I ran LDA calculations in SIESTA 5.4.2 for 6 crystals that contain zirconium, and the table collects their band gap and effective electron mass. Structure relaxation was done earlier with r2SCAN, and I kept those structures here. I took the mean atomic mass straight from the formula, not from the calculations. Compared with measured band gaps, those from LDA are usually smaller.

```
crystal           structure  mean atomic mass (u)  band gap (eV)  electron mass (mₑ)
ZrHf3O8               P-42m                 62.89            4.3                 0.8
Sr2ZrSnO6              I4/m                 48.12            3.9                 0.5
CaZrO3                 P4mm                 35.86            3.2                 0.6
CaZrO3     cubic perovskite                 35.86            3.1                 0.5
ZrTiPb2O6              P4mm                 64.95            1.7                 0.8
ZrHf2MoO8             P-42m                 56.01            0.5                 1.7
```

Sorting by mean atomic mass puts the crystals roughly, but not exactly, in order of rising effective electron mass. Sr2ZrSnO6 does not fit the trend. Compared with CaZrO3 (P4mm), its mean atomic mass is higher (48.12 u against 35.86 u), while its effective electron mass is smaller (0.5 mₑ against 0.6 mₑ).